Computed values of minimum direct gaps for crystals that contain fluorine

The table below lists the minimum direct gaps of 10 crystals that contain fluorine, as I calculated them with r2SCAN in GPAW. The crystal structures come from an earlier relaxation with LDA. The mean atomic mass in the table is not a calculated result. It follows from the formula.

```
crystal,structure,minimum direct gap (eV),mean atomic mass (u)
BaCuTeF,P4/nmm,1.12,87
BaCuSeF,P4/nmm,1.67,75
LiAgF2,I4_1/amd,2.25,38
NaInF4,R-3m,5.53,36
BaAgTeF,P4/nmm,2.19,98
NaYF4,R-3m,7.89,31
BaCuSF,P4/nmm,1.82,63
NaGaF4,R-3m,5.79,28
RbLaF4,R-3m,7.43,50
TiOF2,P4/mmm,2.64,25
```

In most pairs of crystals, the one with the higher mean atomic mass has the smaller minimum direct gap. I note RbLaF4 and TiOF2 as one departure from the rule. The mean atomic mass of RbLaF4 (50 u) is higher than that of TiOF2 (25 u), and still its minimum direct gap, 7.43 eV, is larger than 2.64 eV. For BaCuSF 1.82 eV, BaCuSeF 1.67 eV, BaCuTeF 1.12 eV, I find the minimum direct gap falling with each step down the group.